# Crystals of space group P-4m2: elastic constant C12, mean nearest-neighbour distance and Poisson's ratio

The table lists elastic constant C12, mean nearest-neighbour distance and Poisson's ratio for 8 crystals of space group P-4m2. All values were calculated with PBE in SIESTA 5.4.2.

| crystal | C12 (GPa) | mean nearest-neighbour distance (Å) | Poisson's ratio |
|---|---|---|---|
| GaAlSb2 | 16.61 | 2.7049 | 0.239 |
| GaAlAs2 | 22.07 | 2.4922 | 0.240 |
| Zn2TeSe | 24.04 | 2.5456 | 0.306 |
| Ga2AsP | 24.33 | 2.4375 | 0.230 |
| Cd2TeSe | 25.61 | 2.7501 | 0.348 |
| HgZnTe2 | 27.12 | 2.7581 | 0.319 |
| Al2PN | 58.77 | 2.0814 | 0.268 |
| CdCoO2 | 107.16 | 2.0304 | 0.439 |

There is a tendency here. A higher Poisson's ratio mostly means a higher elastic constant C12. GaAlAs2 and Ga2AsP are one exception. The Poisson's ratio of GaAlAs2 is higher (0.240 against 0.230). But its elastic constant C12 is lower (22.07 GPa against 24.33 GPa).

The same happens with Cd2TeSe and Al2PN. Here Cd2TeSe has a higher Poisson's ratio of 0.348, while Al2PN has 0.268. Still, the elastic constant C12 of Cd2TeSe is lower: 25.61 GPa, compared with 58.77 GPa for Al2PN. For the 3 crystals that contain gallium, the mean elastic constant C12 comes to 21.00 GPa. For all other crystals, it comes to 48.54 GPa.